Distance to the site's neighbours and change in volume per atom of point defects in crystals that contain arsenic

The distance to the site's neighbours and change in volume per atom listed here for 17 point defects in crystals that contain arsenic are calculated values (r2SCAN, GPAW).

```
crystal,crystal structure,defect,mean distance to neighbours (Å),change in volume (%)
CdAs2,I4_122,"Bi-doped, cell of 24 atoms",2.831,2.0
BaPd2As2,P4/mmm,25% Sb,2.781,4.2
Ga5SbAs4,R3m,"Pb-doped, cell of 30 atoms",2.741,3.3
K2AgAs,Cmcm,25% Sn,2.695,4.9
AlIn2SbAs2,P3m1,25% Cd,2.673,-0.9
TaNbAs2,Imm2,20% Zr,2.673,1.4
CdGeAs2,Aem2,25% Sb,2.667,3.2
SrPd2As2,I4/mmm,25% Ag,2.649,2.3
Ta2Nb2AsP3,Cm,25% Hf,2.603,1.5
Al5As4P,R3m,"Cd-doped, cell of 30 atoms",2.601,1.2
GaAlAs2,R3m,"Cd-doped, cell of 28 atoms",2.595,1.4
Al4SbAs3,P-43m,"Sn-doped, cell of 32 atoms",2.595,0.3
Nb2AsP,Pc,"W-doped, cell of 32 atoms",2.555,-0.7
Al4AsP3,Pm,"S-doped, cell of 32 atoms",2.454,-0.1
Ga4In2SbAs5,P3m1,20% Si,2.450,-1.0
Be2SiGeAs4,I-4,"S-doped, cell of 32 atoms",2.314,-0.4
GaB2As3,Imm2,10% C,2.105,-0.3
```

- Of all entries, K2AgAs with 25% Sn reaches the largest change in volume per atom, 4.9 %, while Ga4In2SbAs5 with 20% Si has the smallest change in volume per atom, -1.0 %.
- On the whole, the distance to the site's neighbours is larger for crystals whose change in volume per atom is larger.
- Not every pair fits. Although the change in volume per atom of Cd-doped GaAlAs2 is larger than that of AlIn2SbAs2 with 25% Cd (1.4 %, -0.9 %), its distance to the site's neighbours, 2.595 Å, is smaller than the 2.673 Å of AlIn2SbAs2 with 25% Cd.
- Compared with Bi-doped CdAs2, K2AgAs with 25% Sn too combines a larger change in volume per atom (4.9 % against 2.0 %) with a smaller distance to the site's neighbours (2.695 Å against 2.831 Å).